Computed maximum gap near the Fermi level and maximum atomic spin moment for point defects in crystals that contain tellurium

The table lists the maximum gap near the Fermi level and maximum atomic spin moment of 9 point defects in crystals that contain tellurium, calculated with PBEsol in VASP.

| crystal | crystal structure | defect | max. gap near the Fermi level (eV) | max. spin moment of an atom (μB) |
|---|---|---|---|---|
| CrGeTe3 | – | 25% Al, sheet | 0.454 | 3.00 |
| In2CuAgTe4 | I-4 | Ti-doped, cell of 32 atoms | 0.277 | 0.73 |
| Y2TeO6 | R-3 | H interstitial, cell of 37 atoms | 1.886 | 0.22 |
| Mg3Te2Se | I-4m2 | Mg vacancy (next to 4 Te), cell of 29 atoms | 1.634 | 0.21 |
| Ga2TeS2 | I4_1md | Hg-doped, cell of 30 atoms | 1.828 | 0.19 |
| SbTeCl | – | Te-on-Cl antisite, sheet, cell of 36 atoms | 1.183 | 0.18 |
| Bi2Te3 | – | 7.14% Si, sheet | 0.420 | 0.14 |
| WTeSe | – | In-doped, sheet, cell of 36 atoms | 0.448 | 0.10 |
| TeSO6 | R-3 | Nb-doped, cell of 32 atoms | 1.532 | 0.06 |

In this set, the maximum gap near the Fermi level did not follow the maximum atomic spin moment in any recognisable pattern. At the top of the range in maximum gap near the Fermi level stood the H interstitial in Y2TeO6 with 1.886 eV, and at the bottom Ti-doped In2CuAgTe4 with 0.277 eV.